We calculated the maximum zone-centre phonon frequency without LO shift, minimum optical phonon frequency, lattice parameter b and lattice parameter a of 7 crystals of space group Pmma that contain molybdenum with MACE-MPA-0. The calculations used MACE. The table gives the results.

| crystal | max. phonon at Γ, no LO shift (cm⁻¹) | min. optical phonon at Γ (cm⁻¹) | b (Å) | a (Å) |
|---|---|---|---|---|
| NbMoN2 | 571.59 | 66.72 | 2.90 | 5.76 |
| AlMoN2 | 615.86 | 125.94 | 2.84 | 5.07 |
| AgMo | 175.39 | -51.31 | 2.68 | 4.68 |
| IrMo | 192.67 | 104.34 | 2.75 | 4.44 |
| RuMo | 146.07 | 95.27 | 2.83 | 4.39 |
| NiMo | 201.39 | 51.37 | 2.61 | 4.32 |
| CoMo | 208.16 | 62.27 | 2.66 | 4.26 |

The lattice parameter a ranges from 4.26 Å for CoMo to 5.76 Å for NbMoN2. A trend links the two properties. When the lattice parameter b is larger, the lattice parameter a is usually larger as well. An exception is RuMo. Its lattice parameter b of 2.83 Å is larger than the 2.68 Å of AgMo. Its lattice parameter a of 4.39 Å is smaller than the 4.68 Å of AgMo.

The table lists phonon frequencies. A negative value stands for an imaginary frequency. Such a mode shows that the structure is unstable in this form.